Calculated Poisson's ratio and elastic constant C44 of 8 crystals that contain sulfur. Method PET-OMAD-S, program UPET.

| crystal | Poisson's ratio | C44 (GPa) |
|---|---|---|
| HfTi7S8 (P-6m2) | 0.201 | 139 |
| Ti5S4 (I4/m) | 0.249 | 67 |
| Sn2TeS (R-3m) | 0.297 | 45 |
| PdAsS (P2_13) | 0.331 | 37 |
| CaMoS4 (I4_1/a) | 0.343 | 16 |
| MgHgS2 (R3m) | 0.377 | 14 |
| Mg3Cd3Se5S (P3m1) | 0.376 | 12 |
| HgS (wurtzite) | 0.394 | 11 |

On the whole, the higher the Poisson's ratio, the lower the elastic constant C44. An exception is MgHgS2: its Poisson's ratio is higher than that of Mg3Cd3Se5S (0.377 against 0.376), yet its elastic constant C44 is higher (14 GPa against 12 GPa). The highest Poisson's ratio belongs to HgS at 0.394, the lowest Poisson's ratio to HfTi7S8 at 0.201.